## Maximum atomic spin moment and maximum gap near the Fermi level of point defects in crystals that contain germanium

We calculated maximum atomic spin moment and maximum gap near the Fermi level for 12 point defects in crystals that contain germanium. The method was PBE, and the program was SIESTA. The crystal structures were relaxed beforehand with PBEsol.

```
crystal,crystal structure,defect,max. spin moment of an atom (μB),max. gap near the Fermi level (eV)
Si2GeO6,C2,25% B,0.27,4.3
ZrHfTiGeO8,I-4,"H interstitial, cell of 25 atoms",0.42,3.1
Si2GeN4,Cc,"Ge vacancy, cell of 27 atoms",0.61,2.8
Si3Ge3N8,Pm,"Si vacancy (site 3 of 3), cell of 27 atoms",0.86,2.5
SiGe5N8,I-4,"Al-doped, cell of 28 atoms",0.09,2.3
Mg2SiGeO6,R3,"Au-doped, cell of 40 atoms",0.49,2.2
Ca2GeO4,P2_1/c,"Cl-doped, cell of 28 atoms",0.37,1.9
Ge2SiN4,I-42d,25% In,0.17,1.6
SiGeO4,Cmmm,"F interstitial, cell of 25 atoms",0.59,1.4
Hf3Ge3N8,R3,"N interstitial, cell of 29 atoms",0.36,1.0
SiGe3O8,C2/m,"Bi-doped, cell of 36 atoms",0.19,0.8
Ge3N4,P6_3/m,"N interstitial, cell of 29 atoms",0.40,0.4
```

Of all entries, the Si vacancy in Si3Ge3N8 has the largest maximum atomic spin moment (0.86 μB). Al-doped SiGe5N8 has the smallest (0.09 μB). The maximum gap near the Fermi level and the maximum atomic spin moment show no clear relation in this table.